# Results for crystals that contain nitrogen: density of states near the Fermi level and mean nearest-neighbour distance

We calculate the density of states near the Fermi level and mean nearest-neighbour distance of 10 crystals that contain nitrogen with LDA, using VASP, and collect the values in the table below. We take the mean atomic mass from the formula, not from the calculations.

| crystal | structure | mean atomic mass (u) | DOS within 0.2 eV of the Fermi level (states/eV per atom) | mean nearest-neighbour distance (Å) |
|---|---|---|---|---|
| MgSiN2 | P-6m2 | 20.10 | 0.600 | 1.845 |
| ZrNb4N5 | R-3m | 53.29 | 0.463 | 2.186 |
| Ti3Nb2N5 | I4/mmm | 39.94 | 0.427 | 2.098 |
| ZrNb4N5 | I4/mmm | 53.29 | 0.397 | 2.167 |
| ZrTi3N4 | C2/m | 36.36 | 0.391 | 2.083 |
| HfTi3N4 | P-6m2 | 47.26 | 0.317 | 2.121 |
| Zr2HfCN2 | I4/mmm | 66.83 | 0.253 | 2.263 |
| Al3AsN4 | P-43m | 26.49 | 0.245 | 1.927 |
| Al5P2N3 | R-3m | 23.89 | 0.196 | 2.159 |
| Ga3AsPN | P3m1 | 54.85 | 0.083 | 2.161 |

A higher mean atomic mass tends to go with a larger mean nearest-neighbour distance in this table. The tendency does not hold between Ti3Nb2N5 and Al5P2N3: the mean atomic mass is 39.94 u for Ti3Nb2N5 and 23.89 u for Al5P2N3, but the mean nearest-neighbour distance is 2.098 Å for Ti3Nb2N5 and 2.159 Å for Al5P2N3, so Ti3Nb2N5 has the smaller mean nearest-neighbour distance.